For 11 point defects in crystals that contain aluminium, I calculated the substitution energy and change in volume per atom with PET-OMat-S in UPET. The results are in the table below.

\begin{tabular}{lrrrr}
\hline
crystal & crystal structure & defect & substitution energy (eV) & change in volume (\%) \\
\hline
AlCu & P4/mmm & Fe-doped, +1.5\% biaxial strain in the (001) plane, cell of 32 atoms & -0.88 & -1.35 \\
AlIr & CsCl type & Co-doped, cell of 32 atoms & 0.66 & -0.82 \\
GaAl3N4 & P3m1 & Ge-doped, cell of 32 atoms & 1.28 & -0.58 \\
Al5Mo & R-3c & Ni-doped, cell of 48 atoms & -0.02 & -0.55 \\
NbAlWC & P-6m2 & N-doped, cell of 32 atoms & -0.16 & -0.21 \\
Ga3AlAs4 & P-4m2 & Si-doped, +1\% biaxial strain in the (001) plane, cell of 32 atoms & 0.93 & -0.18 \\
AlBSb2 & R3m & Ga-doped, cell of 28 atoms & -0.07 & -0.14 \\
ScAlN2 & Cm & Ge-doped, cell of 36 atoms & 2.56 & 0.57 \\
GaAlAs2 & Cm & Mg-doped, cell of 24 atoms & 0.59 & 1.32 \\
Al2AsP & R3m & Cd-doped, cell of 32 atoms & 1.50 & 1.36 \\
Al3InN4 & Pm-3m & Y-doped, cell of 32 atoms & -2.91 & 1.69 \\
\hline
\end{tabular}

In the table, Ge-doped ScAlN2 has the highest substitution energy and Y-doped Al3InN4 the lowest substitution energy, with values of 2.56 eV and -2.91 eV respectively. There is no evident connection between the change in volume per atom and the substitution energy among these crystals. I have treated the defects as neutral, and the energies are stated relative to the pure elements, with which atoms are exchanged.